Lattice parameter a and density of crystals of space group P-6m2 that contain sulfur

We calculated lattice parameter a and density for 10 crystals of space group P-6m2 that contain sulfur with vdW-DF-C09, using SIESTA, and put the results in the table below. The mean atomic mass is fixed by the formula alone and isn't an output of the calculations.

```
crystal    a (Å)  density (g/cm³)  mean atomic mass (u)
TaNbW2S8   3.225             6.91                  74.8
ReWMo2S8   3.153             6.57                  68.2
ReSnS4     3.414             6.19                  72.2
MoSeS      3.223             6.10                  69.0
Ti2ReWS8   3.240             5.63                  60.2
In2SeS     3.962             5.09                  85.2
MoSnS4     3.383             4.86                  57.1
Ga2SeS     3.698             4.49                  62.6
AlGaIn2S6  3.989             4.07                  51.9
Al2SeS     3.660             2.95                  41.2
```

Of all the crystals listed, AlGaIn2S6 comes out with the largest lattice parameter a, 3.989 Å, while ReWMo2S8 has the smallest, 3.153 Å. Lattice parameter a and density mostly pull in opposite directions in this table. ReSnS4 and Ti2ReWS8 don't follow the trend. The lattice parameter a of ReSnS4 is 3.414 Å, that of Ti2ReWS8 3.240 Å, yet ReSnS4 has the higher density: 6.19 g/cm³ against 5.63 g/cm³. In the series Al2SeS 3.660 Å, Ga2SeS 3.698 Å, In2SeS 3.962 Å, one element moves down its group, and lattice parameter a increases every time. Of the crystals listed, 3 contain tungsten. Their lattice parameter a averages 3.206 Å, against 3.618 Å for the remaining ones.